The table lists the densities of states near the Fermi level of 16 crystals that contain tungsten, calculated with PBE in VASP. The mean atomic mass is not a calculated result. It follows from the formula.

| crystal | mean atomic mass (u) | DOS within 0.2 eV of the Fermi level (states/eV per atom) |
|---|---|---|
| CrW (Cmmm) | 117.9 | 0.70 |
| TiW3 (P2/m) | 149.8 | 0.92 |
| TaW (P4/nmm) | 182.4 | 0.64 |
| TiAlWC (P6_3mc) | 67.7 | 0.44 |
| TiWN2 (P3m1) | 64.9 | 0.23 |
| Ta7W (Im-3m) | 181.3 | 1.23 |
| WMoSe6 (P4/mmm) | 94.2 | 0.78 |
| TaWMoC3 (P3m1) | 82.8 | 0.44 |
| ZrGa6W (C2/m) | 86.7 | 0.35 |
| W4N3 (I4/mmm) | 111.1 | 0.69 |
| RuWN2 (P6_3/mmc) | 78.2 | 0.75 |
| Al3Ru2W3 (Pmm2) | 104.3 | 0.47 |
| ReW (Cmmm) | 185.0 | 0.85 |
| FeWB8 (C2/m) | 32.6 | 0.11 |
| TaW2 (P-3m1) | 182.9 | 0.45 |
| Rh6WMo (P-6m2) | 112.2 | 0.82 |

There is a general tendency for the mean atomic mass to increase with the density of states near the Fermi level. WMoSe6 and TaW2 go against this: WMoSe6 has the higher density of states near the Fermi level (0.78 states/eV per atom against 0.45 states/eV per atom), yet its mean atomic mass is lower (94.2 u against 182.9 u).

RuWN2 and Al3Ru2W3 are a further exception. RuWN2 has the higher density of states near the Fermi level (0.75 states/eV per atom against 0.47 states/eV per atom), yet its mean atomic mass of 78.2 u is lower than that of Al3Ru2W3, which is 104.3 u. At 1.23 states/eV per atom, the density of states near the Fermi level of Ta7W is the highest in the table. That of FeWB8, 0.11 states/eV per atom, is the lowest.